The following table collects Poisson's ratio, Young's modulus, formation energy and Debye temperature for 13 crystals of two elements. These are calculated values, obtained with PBE using CP2K.

```
crystal	Poisson's ratio	Young's modulus (GPa)	formation energy (eV/atom)	elastic Debye temperature (K)
VMn (CsCl type)	0.292	300	-0.283	577
NbP (I4_1md)	0.258	273	-1.047	539
NbMo2 (I4/mmm)	0.314	257	-0.108	419
NiP2 (C2/c)	0.238	169	-0.380	524
ZnO (rock salt)	0.337	160	-1.277	463
Sn3N4 (I-43d)	0.269	114	0.450	355
SiGe7 (P-43m)	0.197	113	0.014	362
TaNb3 (Fm-3m)	0.395	110	0.006	248
InP (NiAs type)	0.355	61	0.082	242
LaPb3 (Cu3Au type)	0.322	50	-0.446	145
Bi5Sb3 (R3m)	0.277	40	0.001	140
CdSb2 (Pna2_1)	0.306	37	-0.020	163
Li2Ag (P6/mmm)	0.324	35	-0.162	236
```

Crystals with a higher Debye temperature tend to have a higher Young's modulus as well. Li2Ag and LaPb3 are one example that goes against this tendency. Li2Ag has the higher Debye temperature (236 K against 145 K), but its Young's modulus is lower: 35 GPa against 50 GPa. Among the crystals, 3 contain niobium. Their mean Young's modulus is 213 GPa, against 108 GPa for the other crystals. The Young's modulus ranges from 35 GPa for Li2Ag to 300 GPa for VMn.